## Calculated density, volume per atom and maximum atomic spin moment of crystals that contain oxygen

Calculations with PBE, performed in VASP 6.6.1, provide the density, volume per atom and maximum atomic spin moment of the 8 crystals that contain oxygen gathered in the following table.

```
crystal             density (g/cm³)  volume per atom (Å³)  max. spin moment of an atom (μB)
VO2 (P4_2/mnm)                  4.6                  9.98                             1.049
InFe3O6 (R3)                    5.8                 10.91                             3.820
EuBi2ClO4 (P4/mmm)              7.9                 17.67                             6.006
Li2NbFe3O8 (R-3m)               4.3                 11.11                             3.845
Fe2SiO4 (spinel)                4.8                 10.04                             3.584
Co2SiO4 (spinel)                5.1                  9.69                             2.593
FeNiO2 (R-3m)                   6.4                  9.49                             3.399
LiHfFeO4 (I-4m2)                6.3                 11.56                             3.763
```

- In terms of maximum atomic spin moment, the table spans from VO2, at 1.049 μB, up to EuBi2ClO4, at 6.006 μB.
- Crystals with a larger volume per atom tend to have a larger maximum atomic spin moment as well.
- Not every pair follows this pattern. Although VO2 has a larger volume per atom than FeNiO2, 9.98 Å³ versus 9.49 Å³, its maximum atomic spin moment of 1.049 μB is smaller than that of FeNiO2, which is 3.399 μB.
- The crystals VO2 and Fe2SiO4 have nearly the same volume per atom, 9.98 Å³ and 10.04 Å³, yet their maximum atomic spin moments differ clearly, at 1.049 μB and 3.584 μB.